## Tabulated mean nearest-neighbour distance and band gap for sheets that contain lead

Calculated values of the mean nearest-neighbour distance and band gap are given below for 13 sheets that contain lead. They were obtained with LDA, using SIESTA.

\begin{tabular}{lrrr}
\hline
crystal & form & mean nearest-neighbour distance (Å) & band gap (eV) \\
\hline
MgPbO2 & single layer & 2.080 & 2.87 \\
CdPb5O6 & single layer & 2.250 & 2.43 \\
Zn3Si2PbCl18 & single layer & 2.317 & 1.25 \\
PbO & single layer & 2.317 & 2.63 \\
ZnPbCl6 & single layer & 2.454 & 1.51 \\
Ta2PbS6 & single layer & 2.494 & 0.00 \\
GePbSe2S2 & single layer & 2.534 & 0.00 \\
Sc2Pb2S5 & single layer & 2.669 & 0.43 \\
SnPbSe2 & single layer & 2.758 & 1.24 \\
PbSe & 2 layers & 2.821 & 1.01 \\
CdPbTe2 & 2 layers & 2.845 & 0.67 \\
PbCl2 & single layer & 2.877 & 2.90 \\
PbI2 & turned 180°, I over a deeper I & 3.192 & 2.36 \\
\hline
\end{tabular}

No clear relation between the band gap and the mean nearest-neighbour distance can be discerned in this table. The 3 crystals that contain sulfur have a mean band gap of 0.14 eV, while the mean for the remaining crystals is 1.89 eV.